The table below lists the Debye temperature, elastic constant C12 and volume per atom I have calculated so far for 8 crystals that contain selenium, using PBE in VASP 6.6.1.

| crystal | structure | elastic Debye temperature (K) | C12 (GPa) | volume per atom (Å³) |
|---|---|---|---|---|
| Zn5CdSe2S4 | P3m1 | 290.72 | 46 | 22.237 |
| Cd2TeSe | P4/mmm | 205.63 | 44 | 26.291 |
| Hg4SeS3 | P3m1 | 157.26 | 41 | 27.933 |
| MgZnSe2 | P3m1 | 249.86 | 39 | 25.267 |
| Mg4TeSe3 | P-43m | 232.45 | 36 | 28.659 |
| Ge2SeS | R-3m | 359.58 | 25 | 21.361 |
| Cd2TeSe | P-4m2 | 167.55 | 23 | 32.936 |
| Zn5Te3Se2 | I-4m2 | 233.98 | 21 | 27.087 |

As far as I can see, the volume per atom tends to run against the Debye temperature: where the Debye temperature is higher, the volume per atom is usually smaller. The trend fails for Mg4TeSe3 and Cd2TeSe (P4/mmm). Mg4TeSe3 leads in Debye temperature, 232.45 K to 205.63 K, and yet its volume per atom of 28.659 Å³ is larger than the 26.291 Å³ of Cd2TeSe (P4/mmm). I split the table: the mean volume per atom is 28.743 Å³ for the 4 crystals that contain tellurium and 24.200 Å³ for the remaining ones.

The densities here are likely slightly too low, since PBE usually gives volumes slightly larger than measured.